This table contains band gap on the k-point mesh and net spin moment per atom of 6 crystals that contain fluorine. The values come from r2SCAN calculations run in VASP 6.6.1. Structures used here come from an earlier relaxation with PBE+U. Zero stands for any gap under 0.1 eV. The column for mean atomic mass is computed from the formula alone.

| crystal | gap on the k-point mesh (eV) | net moment per atom (μB) | mean atomic mass (u) |
|---|---|---|---|
| GaTlFeF6 (P4_2nm) | 1.06 | 0.44 | 49 |
| Cs2RbMn3F9 (P6_3/mmc) | 3.84 | 0.00 | 46 |
| Ba2Mg2CoF10 (C2/m) | 2.03 | 0.00 | 38 |
| RbKFeF4 (P4/mmm) | 1.29 | 0.00 | 37 |
| Mn2FeF9 (C2/c) | 0.83 | 1.08 | 28 |
| LiV2F7 (C2/c) | 0.81 | 0.40 | 24 |

Crystals with a larger band gap on the k-point mesh tend to have a smaller net spin moment per atom. The tendency does not hold for GaTlFeF6 compared with LiV2F7. With band gap on the k-point mesh values of 1.06 eV and 0.81 eV, their net spin moments per atom are 0.44 μB and 0.40 μB, so the net spin moment per atom of GaTlFeF6 is larger. Of the crystals listed, 3 contain iron. Their mean net spin moment per atom is 0.51 μB, against 0.13 μB for the others.